### Table of substitution energy and change in volume per atom for gallium-doped crystals

Below are 9 gallium-doped crystals. We calculated their substitution energy and change in volume per atom with PET-MAD-S 1.6, using UPET.

```
crystal    crystal structure                      defect  substitution energy (eV)  change in volume (%)
MgCdHgS3                P3m1  Ga-doped, cell of 24 atoms                     -1.04                -2.214
Si2GeC                   R3m  Ga-doped, cell of 28 atoms                     -0.97                 0.532
SiGe2Sn                P-4m2  Ga-doped, cell of 32 atoms                     -0.43                -1.574
Li4ZnH3N3               Imm2  Ga-doped, cell of 44 atoms                     -0.28                 0.224
In7Sb3As4                 C2  Ga-doped, cell of 28 atoms                      0.04                -1.477
ZnHgSe2                 P3m1  Ga-doped, cell of 32 atoms                      0.46                 0.357
MgZnO2                  C2/m  Ga-doped, cell of 36 atoms                      0.52                 0.443
MgB2                  P6/mmm  Ga-doped, cell of 72 atoms                      1.82                 2.564
AlN                rock salt  Ga-doped, cell of 32 atoms                      2.64                 0.988
```

As a rule, a higher substitution energy comes with a larger change in volume per atom. There may be exceptions. The trend is not strict. For Ga-doped In7Sb3As4 the substitution energy is 0.04 eV, for Ga-doped Si2GeC it is -0.97 eV. So Ga-doped In7Sb3As4 has the higher substitution energy. But the change in volume per atom of Ga-doped In7Sb3As4 (-1.477 %) is smaller than that of Ga-doped Si2GeC (0.532 %).

We treat neutral defects only. The energies assume exchange of atoms with the pure elements.